Table of ionisation energy and electron affinity for films that contain aluminium

For 8 films that contain aluminium, the ionisation energy and electron affinity were calculated in GPAW 26.7.0 with WC, and the table collects the results. All structures had first been relaxed with PBEsol.

```
crystal,crystal structure,film,ionisation energy (eV),electron affinity (eV)
AlBN2(11-20),P3m1,5.7 Å,5.122,2.748
AlBPN(11-20),R3m,4.7 Å,5.152,4.723
AlSb(11-20),wurtzite,13.1 Å,4.798,3.725
AlGaPN(010),Cm,8.7 Å,4.805,3.978
AlP(11-20),wurtzite,7.7 Å,5.880,4.069
AlIn2Sb3(100),I-4m2,4.5 Å,4.740,3.626
Y2ScAlO6(11-20),–,"8 Å, O at the surface",6.076,2.343
SrAl2Si2(11-20),P-3m1,12.5 Å,3.516,3.472
```

Y2ScAlO6(11-20) had the highest ionisation energy, 6.076 eV, and SrAl2Si2(11-20) the lowest, 3.516 eV. Across the table, the electron affinity gave no clear indication of the ionisation energy.